**Table of formation energy, minimum optical phonon frequency, density and maximum zone-centre phonon frequency without LO shift for crystals that contain nitrogen**

The table below lists the formation energy, minimum optical phonon frequency, density and maximum zone-centre phonon frequency without LO shift of 12 crystals that contain nitrogen, all calculated with PET-OMat-S in UPET 0.3.1.

<table>
<tr><th>crystal</th><th>formation energy (eV/atom)</th><th>min. optical phonon at Γ (cm⁻¹)</th><th>density (g/cm³)</th><th>max. phonon at Γ, no LO shift (cm⁻¹)</th></tr>
<tr><td>Sc2Al2InN5 (C2/m)</td><td>−1.132</td><td>131.3</td><td>5.14</td><td>653.7</td></tr>
<tr><td>YSc2N3 (I4/mmm)</td><td>−1.848</td><td>111.6</td><td>4.82</td><td>572.8</td></tr>
<tr><td>Ti3V2C2N3 (R3m)</td><td>−1.202</td><td>106.8</td><td>5.47</td><td>672.5</td></tr>
<tr><td>KVCuN2 (P-4m2)</td><td>−0.286</td><td>79.9</td><td>3.88</td><td>523.5</td></tr>
<tr><td>ScInAsN (P3m1)</td><td>−0.594</td><td>76.5</td><td>4.95</td><td>447.8</td></tr>
<tr><td>AlCuBrN (R3m)</td><td>0.025</td><td>64.5</td><td>4.45</td><td>764.7</td></tr>
<tr><td>Ga3AsPN (P3m1)</td><td>−0.171</td><td>61.7</td><td>4.89</td><td>547.2</td></tr>
<tr><td>MgTiN2 (P3m1)</td><td>−1.229</td><td>56.0</td><td>3.74</td><td>679.0</td></tr>
<tr><td>Zr2W3N5 (R-3m)</td><td>−0.636</td><td>−82.1</td><td>12.15</td><td>538.0</td></tr>
<tr><td>Zr2W3N5 (I4/mmm)</td><td>−0.608</td><td>−201.9</td><td>12.06</td><td>620.8</td></tr>
<tr><td>Y2Sc2AlN5 (Cm)</td><td>−1.588</td><td>−245.4</td><td>4.85</td><td>591.0</td></tr>
<tr><td>In2B2AsN3 (Pmm2)</td><td>0.087</td><td>−334.3</td><td>5.44</td><td>918.5</td></tr>
</table>

The density runs from 3.74 g/cm³ for MgTiN2 up to 12.15 g/cm³ for Zr2W3N5 (R-3m). There is no clear trend linking minimum optical phonon frequency to density among these crystals. Ga3AsPN and Y2Sc2AlN5 are close in density, 4.89 g/cm³ against 4.85 g/cm³. In minimum optical phonon frequency they sit well apart, 61.7 cm⁻¹ against −245.4 cm⁻¹. A negative number in the phonon table marks an imaginary frequency. That means the structure is not stable in this form.